For 7 crystals that contain nickel, the table gives the net spin moment per atom and band gap, all calculated in VASP at the mBJ level. The structures used here come from an earlier relaxation with PBE.

```
crystal	structure	net moment per atom (μB)	band gap (eV)
Ti2MnNiO6	R3	0.30	1.754
Rb3KNi2O4	Amm2	0.40	3.080
Li2NiW2O8	P-1	0.15	3.499
Ni4SiGeO8	F-43m	0.57	3.804
MgNiO2	P3m1	0.50	4.055
LiInNi2F8	I422	0.33	5.470
NiF2	rutile	0.00	6.349
```

Sorting by net spin moment per atom doesn't bring the band gap into any clear order here. Among these, Ni4SiGeO8 has the largest net spin moment per atom (0.57 μB) and NiF2 has the smallest net spin moment per atom (0.00 μB).